**Computed minimum optical phonon frequency and bulk modulus of selected crystals of space group Pmmm**

For each of 10 crystals of space group Pmmm, the table lists the minimum optical phonon frequency and bulk modulus. These are computed values, obtained with MACE-MPA-0 as implemented in MACE.

```
crystal,min. optical phonon at Γ (cm⁻¹),bulk modulus (GPa)
Ta3W5,84,321.7
ScCrB4,244,245.1
Hf2SiGeO8,-77,205.8
TaInB4,-161,204.3
Co2PdPt,93,198.0
Mn2FeNi12Pt,111,194.2
MnFeNiPt,146,182.8
CoAgRu2,111,177.2
Co2IrRuSi8,61,168.7
Mn2Ni4AuPd,91,162.5
```

Of the crystals in the table, ScCrB4 has the highest minimum optical phonon frequency (244 cm⁻¹) and TaInB4 the lowest (−161 cm⁻¹). Knowing the bulk modulus of a crystal in this table tells little about its minimum optical phonon frequency. By convention, imaginary phonon frequencies are listed in the table as negative numbers. Any such entry indicates that the structure, as built here, is not stable.